Crystals of space group C2/m: calculated bulk modulus and Debye temperature

For 10 crystals of space group C2/m I calculated the bulk modulus and Debye temperature with PET-OMat-S, using UPET 0.3.1. The results are in the table. Unlike the other columns, the mean atomic mass came from the formula alone.

```
crystal,mean atomic mass (u),bulk modulus (GPa),elastic Debye temperature (K)
Li6ZnGa2,27.4,26,243.27
Mg,24.3,30,368.00
Sn2Pb3Se2S3,111.3,48,208.68
Al5Ni,32.3,99,428.67
Ni3Cu4,61.5,171,411.05
Sc5Al2N7,26.9,207,878.48
Co2IrRu,102.8,208,461.96
TiW5N6,87.6,282,399.72
TaNbC2,74.5,300,586.72
Ta3Nb2C5,78.9,302,572.38
```

The lowest Debye temperature belonged to Sn2Pb3Se2S3 (208.68 K) and the highest Debye temperature to Sc5Al2N7 (878.48 K). Crystals with a higher Debye temperature mostly had a higher bulk modulus as well. Al5Ni and TiW5N6 did not fit this. The Debye temperature of Al5Ni was higher (428.67 K against 399.72 K), but its bulk modulus was lower, 99 GPa against 282 GPa.